# Ionisation energy and electron affinity of sheets that contain sulfur

This table brings together 16 sheets that contain sulfur and reports their ionisation energy and electron affinity, which we compute with optB86b-vdW in VASP 6.6.1. A prior relaxation with PBE+D3(BJ) supplies the crystal structures for these calculations.

| crystal | form | ionisation energy (eV) | electron affinity (eV) |
|---|---|---|---|
| Zr2HfS6 | 2 layers | 6.481 | 5.47 |
| Pd3P2S8 | 3 layers | 6.332 | 4.86 |
| Hf2TiS6 | 2 layers | 6.252 | 5.77 |
| ZrS2 | 2 layers | 6.495 | 5.51 |
| PtSnS4 | 3 layers | 6.113 | 5.07 |
| MgAu2SiS4 | 2 layers | 5.470 | 3.72 |
| MoS2 | 5 layers | 5.394 | 4.53 |
| ZrSnS4 | 4 layers | 6.596 | 6.56 |
| HfS2 | 2 layers | 6.454 | 5.34 |
| MoSeS | single layer | 5.715 | 4.05 |
| GaS | 2 layers | 6.128 | 4.04 |
| InS | single layer | 6.558 | 4.68 |
| ZrHfS4 | 2 layers | 6.475 | 5.45 |
| GaInSeS | 3 layers | 5.817 | 4.91 |
| Zr2Se3S | 2 layers | 5.772 | 5.45 |
| WSeS | single layer | 5.499 | 3.71 |

- The electron affinity and the ionisation energy mostly rise together in this table.
- Hf2TiS6 and InS run against this trend: Hf2TiS6 has the larger electron affinity (5.77 eV against 4.68 eV), yet its ionisation energy is lower, 6.252 eV against 6.558 eV.
- The electron affinity ranges from 3.71 eV for WSeS to 6.56 eV for ZrSnS4.
- Averaged over the 5 crystals that contain zirconium, the electron affinity comes to 5.69 eV, compared with 4.61 eV for the rest.